# Point defects in crystals that contain arsenic: maximum shift of a host atom and density of states near the Fermi level

The table lists the maximum shift of a host atom and density of states near the Fermi level of 15 point defects in crystals that contain arsenic, all calculated with PBE in the unnamed code.

| crystal | crystal structure | defect | max. shift of a host atom (Å) | DOS within 0.4 eV of the Fermi level (states/eV per atom) |
|---|---|---|---|---|
| BaCuRuAs2 | I-4m2 | Ru-on-Cu antisite, cell of 25 atoms | 0.05 | 0.7 |
| Sc2Ta2GaAs | F222 | Ga-on-As antisite, cell of 36 atoms | 0.06 | 0.6 |
| BaPd2As2 | I4/mmm | Pd vacancy, cell of 24 atoms | 0.10 | 0.5 |
| WAs2 | C2/m | As vacancy (8-fold site), cell of 35 atoms | 0.17 | 0.5 |
| Nb2AsP | Imm2 | As vacancy, +2% biaxial strain in the (001) plane, cell of 35 atoms | 0.07 | 0.4 |
| TaNb3AsP3 | Pmm2 | Nb vacancy (next to 4 As and 2 P), cell of 31 atoms | 0.08 | 0.4 |
| Ta2AsP | Imm2 | Ta vacancy (next to 4 As and 2 P), cell of 35 atoms | 0.09 | 0.4 |
| BaAg2As2 | I4/mmm | As vacancy, cell of 24 atoms | 0.21 | 0.3 |
| Zr2As3P | Pm | As vacancy (site 5 of 6), cell of 23 atoms | 0.10 | 0.3 |
| Al5GaAs6 | C2/m | Ga-on-Al antisite (site 3 of 3), cell of 36 atoms | 0.05 | 0.3 |
| SrCu4As2 | R-3m | Sr vacancy, cell of 27 atoms | 0.10 | 0.2 |
| Sr4Au3PtAs4 | P6_3/mmc | O interstitial, cell of 25 atoms | 0.28 | 0.2 |
| Ga2AsN | R3m | Cu interstitial, cell of 29 atoms | 0.62 | 0.2 |
| GaB6As | C2 | As interstitial, cell of 33 atoms | 1.97 | 0.1 |
| In5As4N | R3m | As vacancy (site 4 of 4), cell of 29 atoms | 0.42 | 0.1 |

Of the entries, 4 contain gallium, and their mean maximum shift of a host atom is 0.68 Å, compared with 0.15 Å for the remaining crystals. Where the maximum shift of a host atom is larger, the density of states near the Fermi level is usually lower. An exception is the Pd vacancy in BaPd2As2 against the Ga-on-Al antisite in Al5GaAs6: the Pd vacancy in BaPd2As2 has the larger maximum shift of a host atom of the two (0.10 Å against 0.05 Å), yet its density of states near the Fermi level of 0.5 states/eV per atom is higher than that of the Ga-on-Al antisite in Al5GaAs6 (0.3 states/eV per atom). Another exception is the As vacancy in BaAg2As2 compared with the Sr vacancy in SrCu4As2. Although the maximum shift of a host atom of the As vacancy in BaAg2As2 is larger (0.21 Å versus 0.10 Å), its density of states near the Fermi level (0.3 states/eV per atom) is higher than that of the Sr vacancy in SrCu4As2 (0.2 states/eV per atom).